Each row holds one of 6 films that contain silicon, together with its ionisation energy, band gap and electron affinity. The values come from PBE+D3(BJ) calculations run in VASP. The geometries come from an earlier relaxation with LDA.

```
crystal         crystal structure             film  ionisation energy (eV)  band gap (eV)  electron affinity (eV)
MgSiO3(11-20)                 R-3            9.4 Å                     6.7            3.8                     2.9
SiC(110)              zinc blende  6.1 Å, H-capped                     5.2            2.4                     2.7
SiGe3(10-10)               P6_3mc  3.4 Å, H-capped                     4.8            1.8                     3.1
Si2GeN4(010)               P2_1/m            7.4 Å                     5.8            1.1                     4.7
SiGeSn2(11-20)                R3m  8.4 Å, H-capped                     4.5            0.8                     3.7
SiGe2C(11-20)                 R3m            3.5 Å                     4.8            0.7                     4.1
```

Of all entries, Si2GeN4(010) has the largest electron affinity (4.7 eV) and SiC(110) the smallest (2.7 eV). A larger band gap usually comes with a smaller electron affinity in this table, with some exceptions. Not every pair follows this. MgSiO3(11-20) has a larger band gap than SiC(110), 3.8 eV against 2.4 eV, yet its electron affinity is larger: 2.9 eV against 2.7 eV.